Table of shear modulus, density and Debye temperature for crystals of space group Cmcm that contain oxygen

This table contains 14 crystals of space group Cmcm that contain oxygen together with their shear modulus, density and Debye temperature, each calculated with PBEsol as implemented in the unnamed code.

\begin{tabular}{lrrr}
\hline
crystal & shear modulus (GPa) & density (g/cm³) & elastic Debye temperature (K) \\
\hline
TiAl2O5 & 99.2 & 3.71 & 792 \\
MgSeO4 & 42.2 & 3.79 & 478 \\
Ti2AlO5 & 80.8 & 3.93 & 685 \\
ZrAl2O5 & 78.3 & 4.20 & 643 \\
MnSeO4 & 30.3 & 4.21 & 378 \\
MoO3 & 52.1 & 4.24 & 483 \\
Al2SnO5 & 81.2 & 4.76 & 617 \\
NiMoO4 & 44.7 & 4.94 & 431 \\
BaSr2O3 & 39.8 & 5.66 & 339 \\
Ba2SrO3 & 33.8 & 6.06 & 296 \\
SrBiClO2 & 16.5 & 6.19 & 202 \\
SrBiBrO2 & 21.8 & 6.57 & 220 \\
SrBiIO2 & 22.9 & 6.73 & 217 \\
WO3 & 70.2 & 6.91 & 441 \\
\hline
\end{tabular}

Among the listed crystals, the shear modulus is highest for TiAl2O5 (99.2 GPa) and lowest for SrBiClO2 (16.5 GPa). Crystals with a higher shear modulus tend to have a higher Debye temperature, although not without exception. Al2SnO5 and Ti2AlO5 do not follow this trend. Al2SnO5 has the higher shear modulus (81.2 GPa against 80.8 GPa), but its Debye temperature is lower (617 K against 685 K). Averaged over the 4 crystals that contain aluminium, the shear modulus is 84.9 GPa, while the other crystals give a mean of 37.4 GPa.